Calculated bulk modulus, elastic constant C11 and elastic constant C44 for crystals that contain palladium

I calculated the bulk modulus, elastic constant C11 and elastic constant C44 of 15 crystals that contain palladium with r2SCAN in GPAW, and the table below lists the results.

```
crystal                bulk modulus (GPa)  C11 (GPa)  C44 (GPa)
CuPd (CsCl type)                      172        194      96.16
AlPd (CsCl type)                      171        211      89.97
LiPd2Si (Heusler)                     153        180      76.00
HfPdSn (half-Heusler)                 136        205      74.78
LiPd2Ge (Heusler)                     135        144      70.01
MnPd2Sn (Heusler)                     141        155      68.93
CaPd2 (cubic Laves)                   105        144      49.48
PdAs2 (Pa-3)                          121        250      47.18
YPdBi (half-Heusler)                   87        140      44.12
SrPd2 (cubic Laves)                    91        125      42.79
Au3Pd (Cu3Au type)                    160        179      35.84
PdTe2 (Pa-3)                           76        106      22.55
Mg2Pd (antifluorite)                   63        101      16.79
PdTe (NiAs type)                      105        137      14.97
PdS (P4_2/mmc)                        109        157      12.95
```

Of all entries, PdAs2 comes out with the highest elastic constant C11 (250 GPa), while Mg2Pd has the lowest (101 GPa). Crystals with a higher elastic constant C11 mostly have a higher bulk modulus as well, though not without exceptions. An exception I find is PdAs2, whose elastic constant C11 (250 GPa) is higher than that of Au3Pd (179 GPa) while its bulk modulus (121 GPa) is lower than that of Au3Pd (160 GPa).